Here we have calculated the Poisson's ratio and elastic constant C44 for 11 crystals that contain caesium, using PBE as the method and the unnamed code as the program, and collected the results in a table.

\begin{tabular}{lrr}
\hline
crystal & Poisson's ratio & C44 (GPa) \\
\hline
CsScMo2O8 (P-3m1) & 0.232 & 11.77 \\
Cs2SnCl6 (Fm-3m) & 0.280 & 4.87 \\
Cs2HfCl6 (Fm-3m) & 0.283 & 4.63 \\
Cs2TiCl6 (Fm-3m) & 0.287 & 4.91 \\
CsRbBr2 (P4/mmm) & 0.287 & 3.90 \\
Cs2NaMoF6 (Fm-3m) & 0.288 & 19.04 \\
Cs2WCl6 (Fm-3m) & 0.291 & 4.81 \\
CsS2O6 (R-3m) & 0.293 & 36.35 \\
CsNiCl3 (P6\_3/mmc) & 0.305 & 3.26 \\
CsGaF4 (I-4m2) & 0.344 & 3.12 \\
Cs2TlMoF6 (Fm-3m) & 0.353 & 5.95 \\
\hline
\end{tabular}

It is worth checking whether the Poisson's ratio and the elastic constant C44 are related, but in this table there is no clear connection between them. Cs2NaMoF6 and Cs2WCl6 are close in Poisson's ratio, at 0.288 and 0.291, but they differ clearly in elastic constant C44, which is 19.04 GPa for Cs2NaMoF6 and 4.81 GPa for Cs2WCl6. Of all the crystals listed, CsS2O6 has the highest elastic constant C44 (36.35 GPa) and CsGaF4 the lowest (3.12 GPa).